### Formation energy, shear modulus and bulk modulus computed for a set of crystals of space group P-6m2

Each of the 13 crystals of space group P-6m2 in the table was calculated with PBE in CP2K, and the table gives the resulting formation energy, shear modulus and bulk modulus.

<table>
<tr><th>crystal</th><th>formation energy (eV/atom)</th><th>shear modulus (GPa)</th><th>bulk modulus (GPa)</th></tr>
<tr><td>Tl3I2Br</td><td>-0.8549</td><td>5</td><td>14.11</td></tr>
<tr><td>KSn2AsBr2</td><td>-0.7801</td><td>12</td><td>27.27</td></tr>
<tr><td>BaCaZn2Ge2</td><td>-0.4852</td><td>29</td><td>42.53</td></tr>
<tr><td>Ge3Pb</td><td>0.1763</td><td>25</td><td>45.01</td></tr>
<tr><td>Y2Te2S</td><td>-1.5003</td><td>16</td><td>48.18</td></tr>
<tr><td>SrScGeH</td><td>-0.5618</td><td>27</td><td>48.80</td></tr>
<tr><td>Ge3Sn</td><td>0.0604</td><td>34</td><td>50.61</td></tr>
<tr><td>LaYAl6</td><td>-0.4372</td><td>42</td><td>66.68</td></tr>
<tr><td>SrCaO2</td><td>-2.6951</td><td>46</td><td>87.44</td></tr>
<tr><td>CaZnO2</td><td>-2.0028</td><td>34</td><td>100.17</td></tr>
<tr><td>LaScO3</td><td>-3.1441</td><td>32</td><td>108.76</td></tr>
<tr><td>LaScIn2O6</td><td>-2.2084</td><td>27</td><td>120.09</td></tr>
<tr><td>W2MoN3</td><td>-0.2777</td><td>146</td><td>351.23</td></tr>
</table>

Crystals with a higher bulk modulus tend to have a higher shear modulus as well, though not in every case. A departure from this pattern is seen for LaScIn2O6 and Ge3Sn. Their bulk moduli are 120.09 GPa and 50.61 GPa, so LaScIn2O6 has the higher bulk modulus, but the shear moduli are 27 GPa and 34 GPa, so the shear modulus of LaScIn2O6 is lower. Of all the entries, W2MoN3 reaches the highest shear modulus and Tl3I2Br the lowest, with 146 GPa and 5 GPa respectively.